### Calculated maximum atomic spin moments of crystals that contain manganese

For 11 crystals that contain manganese, I calculated the maximum atomic spin moments with LDA as implemented in CP2K. The results are collected in the following table. Prior to these calculations, the crystal structures were relaxed with PBE. The column with the mean atomic mass is determined by the formula of each crystal rather than by the calculations.

| crystal | mean atomic mass (u) | max. spin moment of an atom (μB) |
|---|---|---|
| MnAl2O4 (spinel) | 24.70 | 4.7 |
| CaMnO3 (Pnma) | 28.60 | 2.9 |
| Mn2AsPO8 (Amm2) | 28.65 | 3.9 |
| RbMnF3 (cubic perovskite) | 39.48 | 4.9 |
| Mg7MnAs4 (P-42m) | 43.73 | 3.8 |
| Mn2AsCl (P-6m2) | 55.06 | 4.3 |
| MnZnSeS (P3m1) | 57.84 | 4.8 |
| MnGe3Se2S2 (Imm2) | 61.86 | 4.7 |
| Mn3Co3SbAsP (P-6) | 63.25 | 3.3 |
| MnZnTe2 (C2/m) | 93.88 | 4.4 |
| Mn2HgSn (Pmmm) | 107.29 | 3.8 |

In this set, the maximum atomic spin moment is largest for RbMnF3 and smallest for CaMnO3. Within this set, the maximum atomic spin moment and the mean atomic mass vary without any evident connection.

Calculations of this kind cannot tell whether every crystal listed here can be synthesised, and some are known only as computed structures.